# Table of density and formation energy: crystals that contain sulfur

Here we compare 8 crystals that contain sulfur by their density and formation energy. The values are not measured but calculated, with PBEsol in CP2K 2026.2.

<table>
<tr><th>crystal</th><th>structure</th><th>density (g/cm³)</th><th>formation energy (eV/atom)</th></tr>
<tr><td>CdHg7Te2S6</td><td>P3m1</td><td>7.3</td><td>-0.22</td></tr>
<tr><td>ZnPb3S4</td><td>R-3m</td><td>7.1</td><td>-0.55</td></tr>
<tr><td>AuSbS2</td><td>P3m1</td><td>6.2</td><td>0.10</td></tr>
<tr><td>Y4P3S</td><td>Pm-3m</td><td>4.6</td><td>-1.89</td></tr>
<tr><td>AlGaHgS4</td><td>I-4</td><td>4.5</td><td>-0.75</td></tr>
<tr><td>BaZrS3</td><td>P6_3/mmc</td><td>4.3</td><td>-1.89</td></tr>
<tr><td>AlCuS2</td><td>I-42d</td><td>3.5</td><td>-0.85</td></tr>
<tr><td>K2Y2S3O</td><td>Pm</td><td>3.3</td><td>-2.15</td></tr>
</table>

Crystals with a higher density mostly have a higher formation energy as well. Compare Y4P3S with AlCuS2. The density of Y4P3S is 4.6 g/cm³, that of AlCuS2 3.5 g/cm³, and yet the formation energy of Y4P3S (-1.89 eV/atom) is lower than that of AlCuS2 (-0.85 eV/atom). Of all the crystals listed, CdHg7Te2S6 has the highest density (7.3 g/cm³) and K2Y2S3O the lowest (3.3 g/cm³).